# Crystals of space group P2_12_12_1: lattice parameter b, lattice parameter a and minimum direct gap

This table covers 6 crystals of space group P2_12_12_1. For each crystal it gives lattice parameter b, lattice parameter a and minimum direct gap. The values come from PBE+D3(BJ) calculations run in VASP.

\begin{tabular}{lrrr}
\hline
crystal & b (Å) & a (Å) & minimum direct gap (eV) \\
\hline
SeBr4 & 7.43 & 6.6964 & 1.475 \\
SeCl4 & 7.04 & 6.3178 & 2.314 \\
TeF4 & 5.95 & 5.4861 & 3.926 \\
CdI2O6 & 5.83 & 5.6197 & 3.162 \\
SeF4 & 5.71 & 5.2726 & 4.125 \\
SF4 & 5.45 & 4.9166 & 4.648 \\
\hline
\end{tabular}

The lattice parameter b ranges from 5.45 Å for SF4 to 7.43 Å for SeBr4. Sorting by minimum direct gap gives a rough picture of the lattice parameter b. Crystals with a larger minimum direct gap mostly have a smaller lattice parameter b. TeF4 and CdI2O6 are an example of an exception. Although the minimum direct gap of TeF4 is larger, at 3.926 eV against 3.162 eV, its lattice parameter b is larger, at 5.95 Å against 5.83 Å. Averaged over the 3 crystals that contain fluorine, the lattice parameter b is 5.70 Å. Averaged over the others, it is 6.77 Å. The series SeF4 5.71 Å, SeCl4 7.04 Å, SeBr4 7.43 Å replaces one element by the next one down its group. Each step raises the lattice parameter b.